Below are 14 crystals that contain tellurium. The columns give their volume per atom and band gap. These values come from PW91 calculations in GPAW. The column for mean atomic mass needs no calculation. It follows directly from the formula.

```
crystal        structure  volume per atom (Å³)  band gap (eV)  mean atomic mass (u)
K2Te        antifluorite                 45.84            2.2                 68.60
SrTe           rock salt                 37.81            1.8                107.61
BaTe           rock salt                 44.03            1.6                132.47
PbTe            P6_3/mmc                 43.42            1.1                167.40
ZnCd3Te4            P3m1                 34.13            0.6                114.13
CdPbTeSe            Pmm2                 38.02            0.5                131.55
Cd2TeSe            P-4m2                 32.50            0.4                107.85
Na2ScTe2F           Cmmm                 25.80            0.3                 60.86
Li2Be2TeC           P4mm                 13.25            0.0                 28.59
ZnCu2GeTe4         I-42m                 27.89            0.0                 96.94
GaAuTe2              R3m                 31.74            0.0                130.47
CdHgTeSe            Pmm2                 33.07            0.0                129.89
LaTe           rock salt                 34.01            0.0                133.25
Hg4TeSeS2           P3m1                 30.28            0.0                134.13
```

Crystals with a larger band gap mostly have a larger volume per atom as well. This is a tendency, not a strict rule. Compare Na2ScTe2F with CdHgTeSe. The band gap is larger for Na2ScTe2F, at 0.3 eV against 0.0 eV. The volume per atom of Na2ScTe2F, 25.80 Å³, is nevertheless smaller than that of CdHgTeSe, 33.07 Å³. SrTe and PbTe are also an exception. SrTe has the larger band gap, with 1.8 eV against 1.1 eV. Yet its volume per atom is smaller, with 37.81 Å³ against 43.42 Å³.

Calculations with PW91 usually underestimate band gaps compared with measurement.